# Calculated formation energy, lattice parameter c and minimum direct gap of crystals of space group C2 that contain selenium

The table below lists the formation energy, lattice parameter c and minimum direct gap of 12 crystals of space group C2 that contain selenium, calculated with HSE06 in the unnamed plane-wave code.

| crystal | formation energy (eV/atom) | c (Å) | minimum direct gap (eV) |
|---|---|---|---|
| In2Ag2TeSe3 | -0.510 | 6.295 | 0.9 |
| Al2Ag2TeSe3 | -0.692 | 6.169 | 2.2 |
| In2CuAgTe2Se2 | -0.478 | 6.168 | 0.8 |
| Al2Ag2SeS3 | -0.870 | 5.852 | 2.9 |
| AlGaCu2Te2Se2 | -0.573 | 5.850 | 1.5 |
| Li2Al2SeS3 | -1.377 | 5.674 | 4.4 |
| ZnAu2SiSe2S2 | -0.369 | 5.651 | 1.7 |
| Ga2Cu2Se3S | -0.657 | 5.566 | 1.6 |
| AlGaCu2Se2S2 | -0.784 | 5.474 | 2.2 |
| Al2Cu2SeS3 | -0.940 | 5.421 | 2.9 |
| ZnCu2SiSe2S2 | -0.620 | 5.397 | 2.0 |
| Li2ZnSiSe2S2 | -1.038 | 5.358 | 3.5 |

The largest minimum direct gap in the table belongs to Li2Al2SeS3 (4.4 eV), the smallest to In2CuAgTe2Se2 (0.8 eV). Compare the minimum direct gap and formation energy columns: a larger minimum direct gap tends to go with a lower formation energy.

One pair that goes against it is ZnAu2SiSe2S2 (minimum direct gap 1.7 eV, formation energy -0.369 eV/atom) and In2Ag2TeSe3 (minimum direct gap 0.9 eV, formation energy -0.510 eV/atom). ZnAu2SiSe2S2 has the larger minimum direct gap, yet its formation energy is higher. Mean minimum direct gap: 2.6 eV for the 8 crystals that contain sulfur, 1.4 eV for all others.